Table of minimum direct gaps for crystals that contain sulfur

Below are the minimum direct gaps of 10 crystals that contain sulfur. These were computed, not measured. We used LAK as run in VASP 6.6.1. The geometries came from an earlier relaxation with PBE+D3(BJ). Unlike the other columns, the mean atomic mass was not computed. It was derived from the formula.

```
crystal           minimum direct gap (eV)  mean atomic mass (u)
WMoSe2S2 (P3m1)                      1.58                 83.64
HfS2 (CdI2 type)                     2.39                 80.87
Mo2TeSeS2 (P3m1)                     0.43                 77.10
HfSnS4 (C2/m)                        1.30                 70.91
SnSeS (Cm)                           1.42                 76.58
TiSeS (R3m)                          1.15                 52.97
In4TeSeS2 (P3m1)                     0.87                 91.25
Al4TeSeS2 (P3m1)                     2.05                 47.33
ZrTiS4 (P-3m1)                       0.69                 44.56
Ga4TeSeS2 (P3m1)                     1.04                 68.70
```

In these crystals, the minimum direct gap did not follow the mean atomic mass in any clear way. We followed one group downward: Al4TeSeS2 2.05 eV, Ga4TeSeS2 1.04 eV, In4TeSeS2 0.87 eV. The minimum direct gap dropped at each step.